Calculated mean nearest-neighbour distance and density of crystals of three elements

The mean nearest-neighbour distance and density of 8 crystals of three elements were calculated with PET-MAD-S 1.6+D3(BJ) in UPET, and the results are collected in the following table. Unlike the other columns, the mean atomic mass is determined by the formula alone and was not calculated.

```
crystal                mean nearest-neighbour distance (Å)  mean atomic mass (u)  density (g/cm³)
MgPb3I8 (P2/m)                                       3.105                   138              5.7
Ga3InTe4 (P3m1)                                      2.616                   104              5.5
ReSeS (P-1)                                          2.406                    99              8.4
ZnCd5Se6 (R3)                                        2.556                    92              5.6
TiPtSi (half-Heusler)                                2.529                    90              9.0
Sb4Se3S3 (P2/m)                                      2.729                    82              5.2
Zr2SN2 (P6_3/mmc)                                    2.267                    49              5.6
NiSi3P4 (I-42m)                                      2.182                    33              3.3
```

Mean nearest-neighbour distance and mean atomic mass are positively correlated in this set: crystals whose mean nearest-neighbour distance is larger mostly have a higher mean atomic mass. One exception concerns Sb4Se3S3 and ReSeS. The mean nearest-neighbour distance is larger for Sb4Se3S3 (2.729 Å) than for ReSeS (2.406 Å), whereas the mean atomic mass is lower for Sb4Se3S3 (82 u) than for ReSeS (99 u). Among these crystals, MgPb3I8 has the largest mean nearest-neighbour distance (3.105 Å) and NiSi3P4 the smallest mean nearest-neighbour distance (2.182 Å).